We calculated the densities of states near the Fermi level of 13 crystals of space group P3m1 with WC, using SIESTA. The table shows the results. The crystal structures had been relaxed with PBE before these calculations. The mean atomic mass was not calculated with the method above. It follows from the chemical formula.

```
crystal      DOS within 0.2 eV of the Fermi level (states/eV per atom)  mean atomic mass (u)
GeSn2Pb3                                                         0.215                 155.3
GePb3C2                                                          0.240                 119.7
Hf3GeSnC3                                                        0.278                  95.4
TaW2MoN4                                                         0.325                  87.6
Pd2RuMo3Si3                                                      0.535                  76.2
GeSn3C2                                                          0.230                  75.5
Ga2InSbN2                                                        0.240                  67.3
TaSi3Ge2C2                                                       0.358                  54.3
ZrTaNbO6                                                         0.719                  51.2
ZnCo3Si5                                                         0.487                  42.5
ZrNbGeO6                                                         0.316                  39.2
Si3GeSnC3                                                        0.153                  39.0
MoSi3C4                                                          0.173                  28.5
```

The density of states near the Fermi level ranges from 0.153 states/eV per atom for Si3GeSnC3 to 0.719 states/eV per atom for ZrTaNbO6. Comparing the mean atomic mass with the density of states near the Fermi level across the table reveals no clear pattern.

Taking the 3 crystals that contain tantalum separately, their mean density of states near the Fermi level is 0.467 states/eV per atom, compared with 0.287 states/eV per atom for the remaining crystals. Although Pd2RuMo3Si3 and GeSn3C2 are close in mean atomic mass (76.2 u against 75.5 u), their densities of states near the Fermi level are clearly apart: 0.535 states/eV per atom for Pd2RuMo3Si3 and 0.230 states/eV per atom for GeSn3C2.